Values of band gap and lattice parameter a for crystals of space group I4/m

Calculated band gap and lattice parameter a are given here for 6 crystals of space group I4/m. The method is rSCAN, and the program is VASP 6.6.1.

| crystal | band gap (eV) | a (Å) |
|---|---|---|
| Sr2HfSnO6 | 5.0 | 5.708 |
| Ba4MgO5 | 2.6 | 8.315 |
| Ba4CdO5 | 2.6 | 8.444 |
| Ba4CaO5 | 2.5 | 8.523 |
| Ba4PbO5 | 2.4 | 8.630 |
| Ba4SrO5 | 2.5 | 8.637 |

- At 5.0 eV, Sr2HfSnO6 has the largest band gap in the table. At the other end stands Ba4PbO5, with 2.4 eV.
- In most pairs of crystals, the one with the larger band gap has the smaller lattice parameter a.
- Compare Ba4SrO5 with Ba4PbO5. The band gap of Ba4SrO5 is larger: 2.5 eV against 2.4 eV. The lattice parameter a of Ba4SrO5 is larger: 8.637 Å against 8.630 Å.